Results for point defects in crystals that contain oxygen: substitution energy, gap between filled and empty levels and maximum atomic spin moment

The 7 point defects in crystals that contain oxygen in the following table were each treated with PBEsol in SIESTA 5.4.2, and the table shows the calculated substitution energy, gap between filled and empty levels and maximum atomic spin moment.

| crystal | crystal structure | defect | substitution energy (eV) | gap between filled and empty levels (eV) | max. spin moment of an atom (μB) |
|---|---|---|---|---|---|
| MgZnSi2O6 | R3 | Ga-doped, cell of 40 atoms | 2.012 | 0.00 | 0.404 |
| Hf2GeO6 | C222 | Al-doped, cell of 36 atoms | -1.000 | 0.00 | 0.193 |
| ZrHfGe2O8 | I-4 | Sb-doped, cell of 24 atoms | 2.782 | 0.00 | 0.260 |
| HfO2 | I4_1/amd | Nb-doped, −0.5% biaxial strain in the (001) plane, cell of 30 atoms | 3.794 | 0.11 | 0.632 |
| Hf2SiSnO8 | I-4m2 | Sb-doped, cell of 48 atoms | 2.080 | 0.28 | 0.260 |
| LiTaGeO5 | C2/c | Bi-doped, cell of 32 atoms | 3.424 | 0.39 | 0.212 |
| SiO2 | C2/c | Sb-doped, cell of 24 atoms | 6.564 | 0.44 | 0.347 |

For the 4 crystals that contain hafnium, the mean gap between filled and empty levels comes to 0.10 eV. For all other crystals it is 0.28 eV. There is a general tendency for the substitution energy to rise with the gap between filled and empty levels: a larger gap between filled and empty levels mostly goes with a higher substitution energy. Sb-doped Hf2SiSnO8 and Sb-doped ZrHfGe2O8 go against this tendency. The gap between filled and empty levels is larger for Sb-doped Hf2SiSnO8 (0.28 eV) than for Sb-doped ZrHfGe2O8 (0.00 eV), whereas the substitution energy of Sb-doped Hf2SiSnO8, 2.080 eV, is lower than that of Sb-doped ZrHfGe2O8, 2.782 eV. We treat the defects as neutral and give their energies for exchange of atoms with the pure elements.